# Computed maximum shift of a host atom, outward shift of the neighbours and defect formation energy, nitrogen vacancies

The table lists the maximum shift of a host atom, outward shift of the neighbours and defect formation energy of 9 nitrogen vacancies, calculated with PET-OMat-S in UPET.

```
crystal      crystal structure                                                                                        defect  max. shift of a host atom (Å)  mean outward shift of neighbours (Å)  defect formation energy (eV)
ZrHf4CN4                   R3m                                                     N vacancy (site 3 of 4), cell of 29 atoms                           0.07                                 0.058                           3.4
TiMo3N4                  P-6m2                                           N vacancy (next to 3 Mo and 3 Ti), cell of 31 atoms                           0.07                                 0.050                           3.1
Al2Ga2InN5                 R3m                                                    N vacancy (next to 4 Al), cell of 29 atoms                           0.06                                 0.040                           4.4
ScAlN2                    Cmmm  N vacancy (next to 2 Al and 4 Sc), +1.6% biaxial strain in the (110) plane, cell of 31 atoms                           0.08                                 0.038                           3.5
Al7GaN8                     Pm                                                     N vacancy (site 3 of 8), cell of 31 atoms                           0.02                                -0.007                           4.6
CrN                     I4/mmm                                                                   N vacancy, cell of 31 atoms                           0.03                                -0.023                           0.0
GaAlN2                    P3m1                                                     N vacancy (site 4 of 6), cell of 47 atoms                           0.05                                -0.025                           2.7
Cu4BN2Cl                P4/mmm                                                                   N vacancy, cell of 31 atoms                           0.33                                -0.239                           2.1
Cs2CdFeC6N6              Fm-3m                                                                   N vacancy, cell of 31 atoms                           0.76                                -0.359                           4.0
```

The outward shift of the neighbours gives no clear guide to the maximum shift of a host atom here. At 0.058 Å, the outward shift of the neighbours of the N vacancy in ZrHf4CN4 is the largest. At -0.359 Å, that of the N vacancy in Cs2CdFeC6N6 is the smallest.

Each defect is neutral, and its energy is taken for atoms exchanged with the pure elements.